Here we present formation energy, Debye temperature, maximum zone-centre phonon frequency without LO shift and density of states near the Fermi level for 9 crystals that contain germanium, all calculated with PBEsol in the unnamed code. Calculations of this kind do not show whether all of these crystals can be made, and some of them exist only on paper.

```
crystal      structure  formation energy (eV/atom)  elastic Debye temperature (K)  max. phonon at Γ, no LO shift (cm⁻¹)  DOS within 0.2 eV of the Fermi level (states/eV per atom)
ZrGeN2          P4/mmm                       -0.64                          507.4                                457.26                                                        0.4
TiTaSi3Ge           C2                       -0.56                          555.6                                403.00                                                        0.3
Sc2Al4FeGe2     I4/mmm                       -0.58                          470.2                                398.58                                                        0.4
VIrRuGe           P4mm                       -0.26                          365.3                                298.79                                                        0.8
VRuGe            P-6m2                       -0.27                          390.0                                297.64                                                        0.7
Zr6GeBi2         P-62m                       -0.57                          296.4                                281.98                                                        0.5
V6GeSn            Pm-3                       -0.24                          355.1                                278.44                                                        1.5
TaRuGe           P-6m2                       -0.39                          363.8                                278.11                                                        0.5
NiPtGe            Pmmn                       -0.31                          281.2                                264.61                                                        0.5
```

The maximum zone-centre phonon frequency without LO shift and the Debye temperature broadly rise together: where the maximum zone-centre phonon frequency without LO shift is higher, the Debye temperature is mostly higher. Zr6GeBi2 and TaRuGe go against this trend: Zr6GeBi2 has the higher maximum zone-centre phonon frequency without LO shift of the two (281.98 cm⁻¹ against 278.11 cm⁻¹), yet its Debye temperature is lower (296.4 K against 363.8 K). At the two ends of the Debye temperature range sit TiTaSi3Ge, with 555.6 K, and NiPtGe, with 281.2 K.